The 13 indium-doped crystals in the table come with their substitution energy, density of states near the Fermi level, change in volume per atom and distance to the site's neighbours. These are PBEsol results from VASP.

```
crystal  crystal structure                                                               defect  substitution energy (eV)  DOS within 0.4 eV of the Fermi level (states/eV per atom)  change in volume (%)  mean distance to neighbours (Å)
W3Si5Ge                 Cm                                           In-doped, cell of 27 atoms                     2.324                                                       0.19                  2.33                            2.716
CdSiTeC                R3m                                           In-doped, cell of 28 atoms                    -0.690                                                       0.20                  0.13                            2.219
TiMoN2                 P-6                                           In-doped, cell of 36 atoms                     3.602                                                       0.22                  1.91                            2.219
SrAuSi3               I4mm                                           In-doped, cell of 25 atoms                     1.682                                                       0.26                  2.40                            2.671
NbSiAs              P4/nmm                                           In-doped, cell of 24 atoms                     2.111                                                       0.26                  2.46                            2.654
AlGaAu               I-4m2  In-doped, +4.5% biaxial strain in the (001) plane, cell of 24 atoms                     0.218                                                       0.29                  1.28                            2.941
AlAg                  R-3m                                           In-doped, cell of 32 atoms                     0.509                                                       0.33                  1.77                            2.915
ZrCuSi2             P4/nmm                                           In-doped, cell of 32 atoms                     1.698                                                       0.39                  1.86                            2.591
Al4CuRu               R-3m                                           In-doped, cell of 24 atoms                     0.899                                                       0.40                  1.54                            2.804
Cu2AgSn              P-6m2                                           In-doped, cell of 32 atoms                     0.140                                                       0.40                  0.14                            2.675
Tl                     hcp                                           In-doped, cell of 36 atoms                     0.055                                                       0.43                 -0.22                            3.417
SnSb             rock salt                                           In-doped, cell of 32 atoms                     0.203                                                       0.48                 -0.10                            3.062
Ti3Au                Pm-3n                                           In-doped, cell of 32 atoms                     0.869                                                       1.05                  0.96                            2.874
```

The substitution energy tends to follow the change in volume per atom. Higher values of one mostly come with higher values of the other. In-doped SrAuSi3 breaks the pattern when set beside In-doped TiMoN2. Its change in volume per atom is larger (2.40 % against 1.91 %). Its substitution energy, however, is lower (1.682 eV against 3.602 eV).